Table of density of states near the Fermi level, mean nearest-neighbour distance, surface energy and work function for a set of films with (11-20) faces

Using SIESTA with PW91, we computed the density of states near the Fermi level, mean nearest-neighbour distance, surface energy and work function for a set of 6 films with (11-20) faces, listed in the table that follows.

| crystal | crystal structure | film | DOS within 0.2 eV of the Fermi level (states/eV per atom) | mean nearest-neighbour distance (Å) | surface energy (J/m²) | work function (eV) |
|---|---|---|---|---|---|---|
| SiGe2Pb3(11-20) | P3m1 | 6.8 Å | 0.402 | 2.731 | 0.45 | 4.1 |
| Ti4PdSi(11-20) | P-6m2 | 6.7 Å | 1.672 | 2.557 | 1.97 | 3.7 |
| Ti(11-20) | P6/mmm | 4.5 Å | 2.239 | 2.653 | 2.02 | 3.4 |
| CoCu(11-20) | WC type | 6.1 Å | 1.095 | 2.384 | 2.30 | 4.1 |
| IrRu(11-20) | R-3m | 8.1 Å | 1.356 | 2.599 | 3.12 | 4.4 |
| Zr2CN(11-20) | R-3m | 4.9 Å | 0.419 | 2.261 | 3.20 | 2.9 |

At the top of the range, the density of states near the Fermi level of Ti(11-20) is highest, at 2.239 states/eV per atom. At the bottom sits SiGe2Pb3(11-20), with 0.402 states/eV per atom. There is no clear link between the density of states near the Fermi level and the work function in these results.